## Elastic constant C11 and Young's modulus across crystals that contain cadmium

We calculate the elastic constant C11 and Young's modulus of 6 crystals that contain cadmium with r2SCAN+D4 in the unnamed plane-wave code and collect the values in the table below. The mean atomic mass is not a result of the calculations but follows from the formula.

```
crystal             C11 (GPa)  Young's modulus (GPa)  mean atomic mass (u)
CdTe (zinc blende)       52.8                     38                   120
CdSe (P4/nmm)            57.2                     35                    96
CdSe (zinc blende)       64.2                     41                    96
CdS (zinc blende)        74.2                     46                    72
Mg3Zn2CdSe6 (P31m)       84.0                     52                    66
ZnCdO2 (P3m1)           149.4                     67                    52
```

The elastic constant C11 peaks at 149.4 GPa for ZnCdO2 and bottoms out at 52.8 GPa for CdTe. The table shows a tendency for the elastic constant C11 to decrease as the mean atomic mass increases. The series CdS 74.2 GPa, CdSe (zinc blende) 64.2 GPa, CdTe 52.8 GPa replaces one element by the next heavier member of its group, and the elastic constant C11 decreases each time.